The electron affinity, ionisation energy and band gap of films that contain gallium

Using the unnamed code and HSE06, we calculated the electron affinity, ionisation energy and band gap for 11 films that contain gallium, and the table shows the results. The atomic positions and cell shapes come from an earlier relaxation with PBEsol.

```
crystal,crystal structure,film,electron affinity (eV),ionisation energy (eV),band gap (eV)
GaIn3N4(11-20),R3m,3.4 Å,3.867,6.1,2.21
GaAlN2(110),–,"8 Å, Al at the surface",2.673,4.8,2.15
Ga5AsP4(11-20),R3m,7.8 Å,3.910,5.7,1.80
ScGaN2(10-10),R-3m,5.4 Å,2.150,3.9,1.78
Sc3GaIn2N6(010),C2/m,14.4 Å,2.845,4.5,1.66
Sc2GaInN4(010),P2_1/m,7.9 Å,2.830,4.5,1.62
Al2GaSb3(11-20),P3m1,8.7 Å,3.962,5.1,1.19
GaCuO2(100),Pna2_1,13.3 Å,4.630,5.7,1.03
Ga2HgSe2(010),C2/m,7.5 Å,3.666,4.7,1.01
Al2Ga3InSb6(10-10),P31m,6.6 Å,4.343,5.3,1.00
GaIn3AsN3(11-20),P3m1,5.4 Å,4.421,5.1,0.64
```

GaCuO2(100) has the largest electron affinity in the table, at 4.630 eV, and ScGaN2(10-10) the smallest, at 2.150 eV. Crystals with a larger electron affinity tend to have a higher ionisation energy as well, though not in every case. The trend does not hold for GaIn3AsN3(11-20) and GaIn3N4(11-20). With 4.421 eV against 3.867 eV, GaIn3AsN3(11-20) is the one whose electron affinity is larger, but its ionisation energy is lower (5.1 eV against 6.1 eV). Averaged over the 3 crystals that contain scandium, the electron affinity is 2.608 eV. Averaged over all the others, it is 3.934 eV.